Calculated maximum atomic spin moment and maximum gap near the Fermi level of point defects in crystals that contain antimony

This table lists 7 point defects in crystals that contain antimony together with their maximum atomic spin moment and maximum gap near the Fermi level, each computed with HSE06@PBE as implemented in GPAW 26.7.0. The geometries used here were obtained from earlier relaxations with PBE+D3(BJ).

\begin{tabular}{lrrrr}
\hline
crystal & crystal structure & defect & max. spin moment of an atom (μB) & max. gap near the Fermi level (eV) \\
\hline
NbSbI4Cl4 & Imm2 & I vacancy (1-fold site), cell of 29 atoms & 0.297 & 0.460 \\
Sb2SeSI2 & Pmn2\_1 & Si-doped, cell of 24 atoms & 0.220 & 1.056 \\
SbSBr & Pnma & Sb vacancy, cell of 23 atoms & 0.135 & 1.109 \\
BiSbBr6 & R3 & Si-doped, cell of 32 atoms & 0.252 & 1.225 \\
SbOF & Pnma & F vacancy, cell of 23 atoms & 0.275 & 1.508 \\
Sb2O5 & Cmcm & N-doped, cell of 42 atoms & 0.280 & 1.845 \\
SbAsF6 & Pm & Ge-doped, cell of 32 atoms & 0.269 & 2.918 \\
\hline
\end{tabular}

For the crystals listed, knowledge of the maximum atomic spin moment gives little indication of the maximum gap near the Fermi level. Across the table, the maximum gap near the Fermi level spans from 0.460 eV in the I vacancy in NbSbI4Cl4 up to 2.918 eV in Ge-doped SbAsF6.